## Table of surface energy, density of states near the Fermi level, mean nearest-neighbour distance and work function for films with (111) faces

For 10 films with (111) faces, we calculated the surface energy, density of states near the Fermi level, mean nearest-neighbour distance and work function with r2SCAN in GPAW, and the results are gathered in the table below.

```
crystal	crystal structure	film	surface energy (J/m²)	DOS within 0.2 eV of the Fermi level (states/eV per atom)	mean nearest-neighbour distance (Å)	work function (eV)
CoSi2(111)	fluorite	18.4 Å	1.676	0.5	2.2984	5.243
Ge(111)	Pm-3m	7.7 Å	0.675	0.4	2.5559	4.802
Al2Au(111)	antifluorite	10.4 Å	1.224	0.5	2.5711	4.215
Ga2Au(111)	antifluorite	10.5 Å	0.773	0.4	2.6398	4.395
Rh(111)	fcc	10.9 Å	2.208	1.5	2.6725	5.130
Al(111)	fcc	18.7 Å	0.917	0.4	2.8249	4.121
YIn3(111)	Cu3Au type	5.3 Å	0.807	0.7	3.0325	3.545
Sc(111)	fcc	5.4 Å	1.226	2.6	3.0774	3.570
Zr(111)	fcc	7.7 Å	1.654	1.7	3.1091	4.390
Ba(111)	fcc	7.1 Å	0.306	2.1	4.4014	2.275
```

Among these crystals, Ba(111) has the largest mean nearest-neighbour distance, at 4.4014 Å, and CoSi2(111) the smallest mean nearest-neighbour distance, at 2.2984 Å. There is a general tendency for the mean nearest-neighbour distance to be smaller in crystals whose work function is larger. An exception appears with Rh(111) and Al2Au(111). The mean nearest-neighbour distance of Rh(111) is larger (2.6725 Å, against 2.5711 Å for Al2Au(111)), even though Rh(111) has the larger work function (5.130 eV, against 4.215 eV). We see the same kind of departure when comparing Zr(111) with Al(111). Here Zr(111) has the larger work function, 4.390 eV as opposed to 4.121 eV, and yet its mean nearest-neighbour distance (3.1091 Å) is larger than that of Al(111) (2.8249 Å).